# Effective hole mass and minimum direct gap of crystals that contain silicon

This table lists the effective hole mass and minimum direct gap of 9 crystals that contain silicon, calculated with MS2 in VASP. Before the present calculations, each structure was relaxed with PBE. The mean atomic mass is not a calculated result. It follows directly from the chemical formula.

```
crystal,structure,mean atomic mass (u),hole mass (mₑ),minimum direct gap (eV)
Si4SnC5,Imm2,29.1,0.59,1.214
ZnHgSiSe4,I-4,87.1,0.81,1.613
Si9Ge,R3m,32.5,0.25,1.948
ZnHgSiS4,I-4,60.3,0.82,2.320
SiGeO4,Pmn2_1,27.5,1.33,2.939
Si2GeN4,Pm,26.4,1.24,3.772
Mg4SiGeO8,P3m1,23.3,3.66,4.132
MgSiN2,Pna2_1,20.1,1.42,4.710
Hf2SiGeO8,I-4,48.8,1.45,4.868
```

As a tendency, the minimum direct gap is larger for crystals whose effective hole mass is larger. One case that departs from this is Si4SnC5, whose effective hole mass of 0.59 mₑ exceeds the 0.25 mₑ of Si9Ge, while its minimum direct gap of 1.214 eV is smaller than the 1.948 eV of Si9Ge. The 3 crystals that contain oxygen have a mean effective hole mass of 2.15 mₑ, compared with 0.85 mₑ for the others.